Films with (110) faces: electron affinity and ionisation energy

The table lists the electron affinity and ionisation energy of 8 films with (110) faces, calculated with rev-vdW-DF2 in CP2K 2026.2. Each structure had first been relaxed with PBEsol.

```
crystal       crystal structure    film  electron affinity (eV)  ionisation energy (eV)
ZrPtSi(110)        half-Heusler  10.7 Å                     4.0                    4.08
In2O3(110)                 C2/m   6.4 Å                     5.8                    7.06
InAlN2(110)               I-42d   6.6 Å                     4.5                    5.44
ScCuSe2(110)              I-42d   8.0 Å                     5.1                    5.94
HfSnS4(110)                Imma   7.7 Å                     5.5                    6.37
MgSiN2(110)               I-42d   8.1 Å                     3.1                    5.57
GeS2(110)                 I-42d   7.9 Å                     4.5                    6.33
HfNiSi(110)        half-Heusler   8.1 Å                     4.1                    4.20
```

Of all the entries, In2O3(110) has the largest electron affinity, at 5.8 eV. The smallest electron affinity, 3.1 eV, is found for MgSiN2(110). The ionisation energy and the electron affinity broadly move together: crystals with a higher ionisation energy generally have a larger electron affinity.

MgSiN2(110) and HfNiSi(110) run against this: MgSiN2(110) has the higher ionisation energy (5.57 eV against 4.20 eV), yet its electron affinity is smaller, 3.1 eV against 4.1 eV. Averaged over the 3 crystals that contain silicon, the electron affinity is 3.7 eV. The remaining crystals average 5.1 eV.